Overview of lattice parameter a, lattice parameter b and density in crystals of space group F222 that contain silicon

The lattice parameter a, lattice parameter b and density shown here for 10 crystals of space group F222 that contain silicon come from PBE calculations run in VASP.

```
crystal      a (Å)   b (Å)  density (g/cm³)
TiNiSi4     4.6888   7.954            4.521
HfTiSi4     4.9355   8.451            6.148
HfNbSi4     4.9507   8.514            6.889
ZrTiSi2Ge2  5.0817   8.680            5.750
SiCO4       4.2553   8.804            2.683
SiGeO4      4.9274   9.813            2.970
SnSiO4      5.1797  10.167            3.280
TiSiO4      5.0091  10.226            2.284
HfSiO4      5.1232  10.696            3.955
ZrSiO4      5.1329  10.765            2.635
```

With 10.765 Å, ZrSiO4 has the largest lattice parameter b listed, while TiNiSi4 has the smallest at 7.954 Å. Where the lattice parameter b is larger, the density tends to be lower. Compared with SiCO4, HfSiO4 has the larger lattice parameter b (10.696 Å against 8.804 Å), yet its density, at 3.955 g/cm³ against 2.683 g/cm³, is higher. The comparison of HfNbSi4 with TiNiSi4 gives one more exception. Here HfNbSi4 shows the larger lattice parameter b, 8.514 Å against 7.954 Å, whereas its density of 6.889 g/cm³ is higher than the value of 4.521 g/cm³ for TiNiSi4. Lattice parameter b averages 10.079 Å among the 6 crystals that contain oxygen and 8.400 Å among the others.